## Results for crystals with the spinel structure that contain selenium: formation energy and lattice parameter a

The table lists the formation energy and lattice parameter a of 15 crystals with the spinel structure that contain selenium, calculated with PET-OMat-S in UPET 0.3.1.

| crystal | formation energy (eV/atom) | a (Å) |
|---|---|---|
| ZnFe2Se4 | -0.2922 | 10.236 |
| Cr2CuSe4 | -0.4792 | 10.393 |
| ZnCr2Se4 | -0.5985 | 10.593 |
| Mn2ZnSe4 | -0.5093 | 10.693 |
| ZnAl2Se4 | -0.7961 | 10.693 |
| MgCr2Se4 | -0.7359 | 10.760 |
| Cr2CdSe4 | -0.5656 | 10.865 |
| Sc2NiSe4 | -1.1618 | 10.919 |
| Sc2MnSe4 | -1.3438 | 11.150 |
| MgSc2Se4 | -1.5716 | 11.240 |
| Lu2MgSe4 | -1.6783 | 11.520 |
| Y2ZnSe4 | -1.5229 | 11.534 |
| Lu2CdSe4 | -1.4946 | 11.641 |
| Y2MgSe4 | -1.7154 | 11.685 |
| Y2CdSe4 | -1.5334 | 11.805 |

Of the crystals in the table, ZnFe2Se4 has the highest formation energy (-0.2922 eV/atom) and Y2MgSe4 has the lowest formation energy (-1.7154 eV/atom). Crystals with a higher formation energy tend to have a smaller lattice parameter a, though not without exception. Not every pair follows the tendency. Lu2CdSe4 has the higher formation energy (-1.4946 eV/atom, compared with -1.5716 eV/atom for MgSc2Se4), yet its lattice parameter a is larger (11.641 Å, compared with 11.240 Å). A mean formation energy of -1.5906 eV/atom is found for the 3 crystals that contain yttrium, against -0.9356 eV/atom for the remaining ones.